Table of gap between filled and empty levels and defect formation energy for point defects in crystals that contain arsenic

The following table collects the calculated gap between filled and empty levels and defect formation energy of 10 point defects in crystals that contain arsenic. The calculations were carried out in GPAW 26.7.0 at the PBE+D3(BJ) level.

| crystal | crystal structure | defect | gap between filled and empty levels (eV) | defect formation energy (eV) |
|---|---|---|---|---|
| As | R-3m | H interstitial, cell of 33 atoms | 0.000 | 1.14 |
| Sb2As2Te3Se3 | R3m | Te vacancy (site 1 of 3), cell of 29 atoms | 0.000 | 1.84 |
| As2S3 | C2/m | As vacancy (3-fold site), cell of 29 atoms | 0.000 | 2.17 |
| Al2AsP | P-4m2 | Al-on-P antisite, cell of 32 atoms | 0.000 | 4.21 |
| AlGa2AsP2 | P3m1 | As vacancy, cell of 23 atoms | 0.000 | 3.00 |
| As2Te3 | C2/m | Te vacancy (site 1 of 3), cell of 29 atoms | 0.031 | 1.68 |
| TiAsCl | P3m1 | As vacancy, +1% biaxial strain in the (0001) plane, cell of 26 atoms | 0.065 | 2.06 |
| As2Se3 | C2/m | Se vacancy (site 2 of 3), cell of 29 atoms | 0.315 | 1.17 |
| AlGaInAs3 | P3m1 | Al-on-Ga antisite, cell of 24 atoms | 0.338 | -0.22 |
| Al2AsPO8 | P222 | O vacancy (next to 1 Al and 1 As), cell of 23 atoms | 3.651 | 0.16 |

The defect formation energy and the gap between filled and empty levels tend to move in opposite directions across the table. A counterexample is provided by the As vacancy in TiAsCl and the H interstitial in As. The defect formation energy is 2.06 eV for the As vacancy in TiAsCl and 1.14 eV for the H interstitial in As, so that of the As vacancy in TiAsCl is higher. The gap between filled and empty levels is 0.065 eV for the As vacancy in TiAsCl and 0.000 eV for the H interstitial in As, so that of the As vacancy in TiAsCl is larger. The defect formation energy ranges from -0.22 eV for the Al-on-Ga antisite in AlGaInAs3 to 4.21 eV for the Al-on-P antisite in Al2AsP. The defect energies are for neutral defects, with atoms exchanged with the pure elements.